We calculate the longitudinal speed of sound, density, elastic constant C44 and maximum zone-centre phonon frequency without LO shift of 10 crystals of space group P3m1 with MACE-MPA-0, using MACE 0.3.16, and collect the results below.

```
crystal    longitudinal speed of sound (km/s)  density (g/cm³)  C44 (GPa)  max. phonon at Γ, no LO shift (cm⁻¹)
HfW2Mo3C6                                6.92             11.7        105                                 650.4
ZrHfCN                                   6.52              9.9        100                                 627.9
InNiAuSn                                 3.52             10.0         37                                 195.8
KLaZnH6                                  4.76              4.1         37                                1291.3
CuRu                                     5.47             10.4         71                                 236.4
TiMoC                                    7.32              7.0         40                                 503.4
Mg4SiSnO8                                5.82              3.8         37                                 852.5
AlGa3SbP3                                5.31              4.1         32                                 429.1
Co3CuAg2                                 4.56              9.2         33                                 224.9
LiInTe2                                  2.69              4.6          8                                 373.6
```

Crystals with a higher longitudinal speed of sound mostly have a higher elastic constant C44 as well. One exception is AlGa3SbP3 compared with InNiAuSn. Its longitudinal speed of sound is higher (5.31 km/s against 3.52 km/s), while its elastic constant C44 is lower (32 GPa against 37 GPa).

At 7.32 km/s, the longitudinal speed of sound of TiMoC is the highest in the set. LiInTe2 has the lowest, 2.69 km/s. Crystals that contain carbon, 3 in all, average 6.92 km/s in longitudinal speed of sound, against 4.59 km/s for the remainder.